# Calculated values: volume per atom, Fermi velocity and density of states near the Fermi level of crystals that contain palladium

We calculated the volume per atom, Fermi velocity and density of states near the Fermi level of 14 crystals that contain palladium with vdW-DF-C09 in SIESTA. The table collects the results.

```
crystal,structure,volume per atom (Å³),mean Fermi velocity (×10⁵ m/s),DOS within 0.2 eV of the Fermi level (states/eV per atom)
CoPdSeO,R3m,13.943,1.78,0.828
Co2NiPd,Pmm2,11.652,2.79,1.005
FeNiPd2,P2/m,13.033,2.98,0.988
PdPt,P4/mmm,14.829,3.29,1.794
TiPd,CsCl type,15.397,3.69,1.503
PdP2,I4/mmm,14.982,5.36,0.517
PdTe,NiAs type,21.566,5.92,0.495
NiPdBi2,P-3m1,21.012,6.39,0.607
InAu2Pd,P4/mmm,17.370,7.11,0.426
PdSb,NiAs type,20.688,7.88,0.459
PdPb2,I4/mmm,23.899,8.00,0.594
PdSi2,fluorite,16.354,8.30,0.307
PdBi,NiAs type,22.579,8.48,0.472
PdBi2,I4/mmm,24.596,8.74,0.423
```

Among these crystals, PdBi2 has the largest volume per atom, at 24.596 Å³, and Co2NiPd the smallest volume per atom, at 11.652 Å³. A higher Fermi velocity mostly goes with a larger volume per atom. One exception is PdSi2, whose Fermi velocity (8.30 ×10⁵ m/s) is higher than that of PdTe (5.92 ×10⁵ m/s) while its volume per atom (16.354 Å³) is smaller than that of PdTe (21.566 Å³).